Table of density and volume per atom for crystals that contain silver

The table lists the density and volume per atom of 8 crystals that contain silver, calculated with r2SCAN+rVV10 in VASP 6.6.1. The mean atomic mass is not a calculated result but follows from the formula.

```
crystal       structure  density (g/cm³)  volume per atom (Å³)  mean atomic mass (u)
Li2AlAg         Heusler             4.13                  15.0                 37.18
YAgO3            P6_3cm             5.98                  13.6                 48.95
Ag2O       antifluorite             8.41                  15.2                 77.25
CrAgP2Se6            C2             4.96                  23.3                 69.56
Ag2Te      antifluorite             7.75                  24.5                114.45
AgW3               Cmmm            17.17                  15.9                164.85
AgMoP2Se6            C2             5.15                  23.9                 73.96
V3Ag         Cu3Au type             7.63                  14.2                 65.17
```

Where the mean atomic mass is higher, the volume per atom is mostly larger as well. One exception: Ag2O has a higher mean atomic mass than CrAgP2Se6 (77.25 u against 69.56 u), while its volume per atom is smaller (15.2 Å³ against 23.3 Å³).